## Calculated elastic constant C11, formation energy and Young's modulus of crystals of three elements

We calculate the elastic constant C11, formation energy and Young's modulus of 9 crystals of three elements with r2SCAN, using the unnamed code, and collect the results in the table below. We take the mean atomic mass directly from the formula, not from the calculations.

| crystal | structure | C11 (GPa) | mean atomic mass (u) | formation energy (eV/atom) | Young's modulus (GPa) |
|---|---|---|---|---|---|
| CdSnO3 | R32 | 256 | 56 | -1.599 | 145.1 |
| ScGa5N6 | R3 | 316 | 40 | -0.828 | 231.3 |
| Al2PN | P3m1 | 209 | 25 | -0.814 | 171.7 |
| Nb4C3N | Pm-3m | 688 | 53 | -0.800 | 505.3 |
| YSc2N3 | I4/mmm | 389 | 37 | -2.051 | 350.4 |
| BaHfZn2 | P4/mmm | 77 | 112 | -0.075 | 79.1 |
| Ni2AgSn | Heusler | 165 | 86 | 0.010 | 98.9 |
| CdSnAs2 | I-42d | 78 | 95 | -0.206 | 66.5 |
| TiAlMo2 | P4/mmm | 255 | 67 | -0.128 | 209.4 |

The Young's modulus spans from 66.5 GPa for CdSnAs2 to 505.3 GPa for Nb4C3N. Sorting by Young's modulus, we find that the elastic constant C11 mostly rises along with it. A case that does not fit is the comparison of Al2PN (Young's modulus 171.7 GPa, elastic constant C11 209 GPa) with CdSnO3 (Young's modulus 145.1 GPa, elastic constant C11 256 GPa), where the higher Young's modulus is accompanied by a lower elastic constant C11. The 4 crystals that contain nitrogen have a mean Young's modulus of 314.7 GPa, and the others have one of 119.8 GPa.